Density of states near the Fermi level, formation energy, mean nearest-neighbour distance and density of crystals of space group Pmm2 that contain tin

The table below has 13 crystals of space group Pmm2 that contain tin in it. The columns are density of states near the Fermi level, formation energy, mean nearest-neighbour distance and density. None of it is measured. It all comes from vdW-DF-cx runs in SIESTA 5.4.2.

| crystal | DOS within 0.2 eV of the Fermi level (states/eV per atom) | formation energy (eV/atom) | mean nearest-neighbour distance (Å) | density (g/cm³) |
|---|---|---|---|---|
| CuAg2Sn | 0.3 | 0.04 | 2.8311 | 9.57 |
| CuPd2Sn | 0.4 | -0.33 | 2.7428 | 10.62 |
| CuAg5Sn2 | 0.3 | 0.01 | 2.8677 | 9.81 |
| HfSiSnC | 0.7 | 0.41 | 2.1801 | 7.65 |
| TiSiSnC | 0.8 | 0.45 | 2.1500 | 4.93 |
| NbSiSnC | 0.6 | 0.52 | 2.1494 | 6.15 |
| AlCu6Sn | 0.3 | -0.08 | 2.5653 | 8.31 |
| SiSnPbC | 0.3 | 0.42 | 2.2248 | 6.72 |
| Cu3Ag3Sn2 | 0.3 | 0.07 | 2.7731 | 9.37 |
| CdAg5Sn2 | 0.3 | -0.03 | 2.9270 | 9.73 |
| CuAu2Sn | 0.3 | -0.02 | 2.8272 | 13.58 |
| Zn3Ni3Sn2 | 0.4 | -0.05 | 2.5465 | 8.68 |
| Ni2CuSn | 0.6 | -0.09 | 2.5761 | 9.48 |

Now compare the density with the formation energy. A higher density mostly comes with a lower formation energy. But look at CuAg2Sn and AlCu6Sn. CuAg2Sn has the higher density, 9.57 g/cm³ against 8.31 g/cm³. Yet its formation energy is higher: 0.04 eV/atom against -0.08 eV/atom.

Now group them. Crystals that contain carbon: 4 of them, mean formation energy 0.45 eV/atom. All the others: mean formation energy -0.05 eV/atom. For the formation energy, the two ends are NbSiSnC at 0.52 eV/atom and CuPd2Sn at -0.33 eV/atom.